**Calculated maximum shift of a host atom and defect formation energy of point defects in crystals that contain carbon**

We calculated the maximum shift of a host atom and defect formation energy of 13 point defects in crystals that contain carbon with MACE-MPA-0 in MACE 0.3.16. The results are collected in the table below.

| crystal | crystal structure | defect | max. shift of a host atom (Å) | defect formation energy (eV) |
|---|---|---|---|---|
| TiTaNbC3 | P2/m | Ti vacancy, cell of 23 atoms | 0.09 | 5.944 |
| Re2C | P6_3/mmc | Re vacancy, cell of 23 atoms | 0.13 | 3.323 |
| Zr2AlC | P6_3/mmc | C vacancy, cell of 31 atoms | 0.06 | 2.898 |
| Zr2CN | R-3m | C vacancy, cell of 27 atoms | 0.09 | 1.768 |
| LiBC | P6_3/mmc | B-on-C antisite, cell of 54 atoms | 0.06 | 1.472 |
| HfTaC2 | R-3m | C vacancy, cell of 27 atoms | 0.09 | 1.231 |
| V5Ga2C3 | R-3m | V-on-Ga antisite, cell of 40 atoms | 0.03 | 1.185 |
| Al4C3 | R-3m | C vacancy (6-fold site), +1.5% biaxial strain in the (0001) plane, cell of 48 atoms | 0.10 | 0.982 |
| Si9SnC2 | Cm | C vacancy (next to 4 Si), cell of 35 atoms | 1.64 | 0.332 |
| TiTa2NbC4 | R3m | Nb-on-Ta antisite (site 1 of 2), cell of 32 atoms | 0.02 | 0.250 |
| Ge5C | P-62m | C vacancy, cell of 35 atoms | 0.46 | 0.043 |
| Si5PbC6 | P3m1 | O interstitial, cell of 37 atoms | 0.90 | −0.527 |
| SiGeSn2C4 | P-4m2 | Si-on-Ge antisite, cell of 32 atoms | 0.07 | −1.219 |

There is no clear trend linking the maximum shift of a host atom to the defect formation energy in this set of crystals.

The energies below describe neutral defects. Any atom added or removed is exchanged with the pure element.